## Distance to the site's neighbours and change in volume per atom of point defects in crystals that contain gallium from calculation

We report the distance to the site's neighbours and change in volume per atom of 16 point defects in crystals that contain gallium. Each value was calculated with rev-vdW-DF2, as implemented in VASP 6.6.1.

```json
[
  {"crystal": "GaInTe2", "crystal structure": "P3m1", "defect": "16.7% Br", "mean distance to neighbours (Å)": 3.000, "change in volume (%)": -3.0},
  {"crystal": "Ga2In2Se3S", "crystal structure": "P3m1", "defect": "Zn-doped, cell of 32 atoms", "mean distance to neighbours (Å)": 2.442, "change in volume (%)": -2.5},
  {"crystal": "GaIn3Se4", "crystal structure": "P3m1", "defect": "16.7% Si", "mean distance to neighbours (Å)": 2.506, "change in volume (%)": -1.9},
  {"crystal": "Ga4TeSe3", "crystal structure": "P6_3mc", "defect": "12.5% Ge", "mean distance to neighbours (Å)": 2.697, "change in volume (%)": -1.6},
  {"crystal": "Ga8Se5S3", "crystal structure": "P3m1", "defect": "12.5% Si", "mean distance to neighbours (Å)": 2.438, "change in volume (%)": -1.4},
  {"crystal": "GaGe2SbTe5", "crystal structure": "P3m1", "defect": "Zn-doped, cell of 36 atoms", "mean distance to neighbours (Å)": 3.017, "change in volume (%)": -1.1},
  {"crystal": "GaTlTeSe", "crystal structure": "R3m", "defect": "Br-doped, cell of 28 atoms", "mean distance to neighbours (Å)": 2.736, "change in volume (%)": 0.0},
  {"crystal": "GaS", "crystal structure": "P6_3/mmc", "defect": "6.25% Hg", "mean distance to neighbours (Å)": 2.552, "change in volume (%)": 0.5},
  {"crystal": "Ga2In2Te3S", "crystal structure": "P3m1", "defect": "Pb-doped, cell of 32 atoms", "mean distance to neighbours (Å)": 2.993, "change in volume (%)": 0.6},
  {"crystal": "GaInSeS", "crystal structure": "R3m", "defect": "Cl-doped, cell of 32 atoms", "mean distance to neighbours (Å)": 2.723, "change in volume (%)": 0.6},
  {"crystal": "GaBP2", "crystal structure": "R3m", "defect": "Cd-doped, cell of 28 atoms", "mean distance to neighbours (Å)": 2.416, "change in volume (%)": 1.0},
  {"crystal": "Ga8Te3Se5", "crystal structure": "P3m1", "defect": "20% Sb", "mean distance to neighbours (Å)": 2.726, "change in volume (%)": 1.1},
  {"crystal": "Ga2TeSe", "crystal structure": "R3m", "defect": "25% Bi, −1.2% biaxial strain in the (0001) plane", "mean distance to neighbours (Å)": 2.751, "change in volume (%)": 1.4},
  {"crystal": "CrGaS2Br2", "crystal structure": "Pmm2", "defect": "16.7% Hg", "mean distance to neighbours (Å)": 2.715, "change in volume (%)": 1.5},
  {"crystal": "Ga3InSe3S", "crystal structure": "P3m1", "defect": "Sn-doped, cell of 32 atoms", "mean distance to neighbours (Å)": 2.694, "change in volume (%)": 2.3},
  {"crystal": "GaBSbN", "crystal structure": "R3m", "defect": "Zn-doped, cell of 28 atoms", "mean distance to neighbours (Å)": 1.938, "change in volume (%)": 3.0}
]
```

The distance to the site's neighbours is largest for Zn-doped GaGe2SbTe5 (3.017 Å) and smallest for Zn-doped GaBSbN (1.938 Å). In this table, the change in volume per atom and the distance to the site's neighbours vary largely independently of each other. Averaged over the 7 crystals that contain tellurium, the distance to the site's neighbours is 2.846 Å, against 2.492 Å for the other crystals.